**Table of longitudinal speed of sound, maximum zone-centre phonon frequency without LO shift and elastic constant C44 for crystals of three elements**

For 10 crystals of three elements, the table gives the longitudinal speed of sound, maximum zone-centre phonon frequency without LO shift and elastic constant C44 calculated with PET-OMat-S in UPET.

```
crystal	structure	longitudinal speed of sound (km/s)	max. phonon at Γ, no LO shift (cm⁻¹)	C44 (GPa)
InBN2	I-42d	7.51	798.7	160.8
AlGa2Co2	P-3m1	5.68	365.4	56.9
Co2NiRu	P-6m2	5.80	271.9	89.3
MnFePt6	P4/mmm	4.10	199.6	102.4
Nb2PbC	P6_3/mmc	4.74	596.7	71.4
TiTaCu	P4/nmm	4.43	244.7	62.0
Ta3NbC4	Pm-3m	6.57	586.1	136.1
TiAl2Ag	P4/mmm	5.80	315.2	67.0
CoAgMo6	Pm-3	5.52	254.8	46.9
TaNbMo3	R3m	5.47	237.9	98.8
```

- Longitudinal speed of sound ranges from 4.10 km/s for MnFePt6 to 7.51 km/s for InBN2.
- Where the longitudinal speed of sound is higher, the maximum zone-centre phonon frequency without LO shift tends to be higher too.
- Against the tendency, Co2NiRu has a higher longitudinal speed of sound than Nb2PbC (5.80 km/s against 4.74 km/s) and still a maximum zone-centre phonon frequency without LO shift that is lower, 271.9 cm⁻¹ against 596.7 cm⁻¹.